## The minimum direct gaps of crystals of space group R3m

In the table that follows, 9 crystals of space group R3m are listed together with their minimum direct gaps, as calculated with r2SCAN in VASP. All calculations were performed on structures that had been relaxed with PBE beforehand. The mean atomic mass is included for comparison. It is obtained from the formula rather than from the calculations.

```
crystal      mean atomic mass (u)  minimum direct gap (eV)
Y3Sc2Al2N7                   36.3                    1.347
Mg2AsBr                      50.9                    0.532
TaBC2                        53.9                    0.504
Al3Ga2SbAs4                  64.2                    0.332
Zr2Fe2AsI                    82.7                    0.926
Zr2Co2SbAs                   82.8                    1.218
AlInSbAs                     84.6                    0.276
Zn7CdTe8                     99.4                    1.336
Cd2TeSe                     107.8                    0.554
```

Among the crystals listed, Y3Sc2Al2N7 has the largest minimum direct gap, at 1.347 eV, whereas the smallest minimum direct gap, 0.276 eV, belongs to AlInSbAs. No clear relation between the mean atomic mass and the minimum direct gap can be discerned in this table.